Listed here are elastic constant C44, minimum direct gap, elastic constant C33 and elastic constant C12 for 9 crystals of space group P3m1 that contain tellurium. The values were obtained from calculations with PBEsol in Quantum ESPRESSO.

```
crystal     C44 (GPa)  minimum direct gap (eV)  C33 (GPa)  C12 (GPa)
MgHgTe2          9.80                    0.265       63.8      33.49
MgCdHgTe3       11.09                    0.272       62.4      32.12
Zn4Te2SeS       21.14                    0.406      115.6      40.62
ZnCd3TeSe3      13.81                    0.455       88.2      42.76
ZnCd3Te4        12.64                    0.640       78.7      34.16
ZnCdTe2         14.57                    0.699       86.5      34.45
Zn2CdTe3        17.05                    0.817       86.7      33.06
MgCd2Te2Se      12.06                    0.827       66.3      33.11
ZnBeTe2         24.91                    1.824      122.1      36.55
```

Crystals with a higher elastic constant C12 mostly have a higher elastic constant C33 as well. One exception is given by MgHgTe2 and Zn2CdTe3, with values of elastic constant C12 of 33.49 GPa and 33.06 GPa and values of elastic constant C33 of 63.8 GPa and 86.7 GPa. Here the crystal with the higher elastic constant C12, MgHgTe2, has the lower elastic constant C33.